Calculations with PET-OMAD-S+D3(BJ) in UPET give the volume per atom, minimum optical phonon frequency and maximum zone-centre phonon frequency without LO shift of the 9 crystals that contain carbon shown in the table.

```
crystal,volume per atom (Å³),min. optical phonon at Γ (cm⁻¹),"max. phonon at Γ, no LO shift (cm⁻¹)"
H3C4N (P-1),9.701,33.6,3109
HfSi3C4 (R3m),11.440,58.1,915
Si7SnC8 (R3m),10.800,72.9,919
ZrSiC2 (R3m),12.941,138.3,776
HfSi5C6 (P3m1),11.013,-87.9,901
CO2 (R-3c),14.814,10.6,2380
FeC5O5 (C2/c),15.432,41.6,2095
Si2SnC3 (P3m1),11.909,128.9,865
Si7PbC8 (Pm),10.982,79.5,939
```

No consistent connection between volume per atom and maximum zone-centre phonon frequency without LO shift appears in the table. Among these crystals the volume per atom is largest for FeC5O5 (15.432 Å³) and smallest for H3C4N (9.701 Å³). By convention, the table gives imaginary phonon frequencies as negative numbers, and a structure showing one is unstable in this form.